Below are mean nearest-neighbour distance and density of states near the Fermi level for 17 crystals that contain nitrogen. All numbers come from our own PBEsol calculations in SIESTA 5.4.2.

| crystal | structure | mean nearest-neighbour distance (Å) | DOS within 0.2 eV of the Fermi level (states/eV per atom) |
|---|---|---|---|
| TlGeN2 | P6_3/mmc | 1.93 | 0.315 |
| NbMoCN | R3m | 2.14 | 0.400 |
| ScGaIn2N4 | I-4m2 | 2.18 | 0.013 |
| Ca4Bi2PN | Amm2 | 2.72 | 0.222 |
| Ba3CaN2O | P4/mmm | 2.51 | 0.638 |
| MgGaN | P4/nmm | 1.98 | 0.086 |
| GaInSb2N4 | P3m1 | 2.10 | 0.232 |
| WN | P-62m | 2.03 | 0.843 |
| KN2 | I4/mmm | 1.68 | 0.641 |
| Ga2In2AsN3 | Pm | 2.04 | 0.110 |
| In4Sb3N | P-43m | 2.48 | 0.408 |
| Pt3N | P6_322 | 2.12 | 0.431 |
| LuN2 | fluorite | 2.30 | 1.232 |
| NbCr2CN2 | P3m1 | 2.06 | 0.344 |
| Zr2Ti2C3N | R-3m | 2.21 | 0.243 |
| Zr3N | P6_322 | 2.25 | 0.693 |
| Ga2PN | P3m1 | 2.08 | 0.084 |

- Among these crystals, LuN2 shows the highest density of states near the Fermi level (1.232 states/eV per atom), while ScGaIn2N4 shows the lowest (0.013 states/eV per atom).
- The density of states near the Fermi level does not follow the mean nearest-neighbour distance in any clear way here.
- WN and NbCr2CN2 have nearly the same mean nearest-neighbour distance (2.03 Å and 2.06 Å), but their density of states near the Fermi level differs clearly: 0.843 states/eV per atom against 0.344 states/eV per atom.